The table below lists the calculated band gap, surface energy and electron affinity of 15 films that contain aluminium, obtained with PBEsol in VASP.

| crystal | crystal structure | film | band gap (eV) | surface energy (J/m²) | electron affinity (eV) |
|---|---|---|---|---|---|
| AlGaS3(010) | Cc | 12.8 Å | 2.144 | 0.5 | 4.3 |
| Li4TaAlO6(010) | Amm2 | 15.5 Å | 3.162 | 0.5 | 1.9 |
| Al2PN(11-20) | R3m | 8.6 Å | 0.616 | 0.5 | 4.4 |
| Al2GaSb3(100) | Imm2 | 8.7 Å | 0.609 | 0.6 | 4.2 |
| AlGaIn2P4(010) | Cm | 10.0 Å | 1.369 | 0.7 | 4.0 |
| CaAlInO4(11-20) | R3m | 6.8 Å | 2.125 | 0.7 | 3.1 |
| AlGa2InP4(010) | Cm | 9.8 Å | 1.514 | 0.7 | 3.9 |
| Al4SbP3(11-20) | R3m | 9.9 Å | 0.273 | 0.7 | 4.7 |
| AlGa2In3P6(100) | C2 | 6.0 Å | 0.716 | 0.8 | 4.8 |
| Al2GaInP4(11-20) | R3m | 7.9 Å | 1.293 | 0.8 | 4.3 |
| SrAl2Si2(11-20) | P-3m1 | 4.2 Å | 0.664 | 0.9 | 3.4 |
| GaAlP2(11-20) | R3m | 5.8 Å | 0.388 | 1.0 | 5.2 |
| Al2GaAsP2(010) | Imm2 | 17.6 Å | 0.869 | 1.0 | 4.4 |
| Al2GaP2N(100) | Imm2 | 5.4 Å | 0.210 | 1.1 | 4.9 |
| AlAgO2(11-20) | P6_3/mmc | 4.3 Å | 1.543 | 1.5 | 3.8 |

Among these crystals, GaAlP2(11-20) has the largest electron affinity at 5.2 eV, while Li4TaAlO6(010) has the smallest at 1.9 eV. The electron affinity and the band gap tend to run counter to each other, with a larger electron affinity generally accompanied by a smaller band gap. Still, there are departures from the trend, such as AlGaS3(010) and SrAl2Si2(11-20). Here AlGaS3(010) has the larger electron affinity, at 4.3 eV against 3.4 eV, while its band gap is larger, at 2.144 eV against 0.664 eV. Al2GaAsP2(010) and Al2GaSb3(100) also go against the tendency. With 4.4 eV, Al2GaAsP2(010) has the larger electron affinity of the two (Al2GaSb3(100): 4.2 eV), but its band gap of 0.869 eV is larger than the 0.609 eV found for Al2GaSb3(100). Taken as a group, the 3 crystals that contain oxygen show a mean electron affinity of 2.9 eV. For the remaining crystals the mean is 4.4 eV.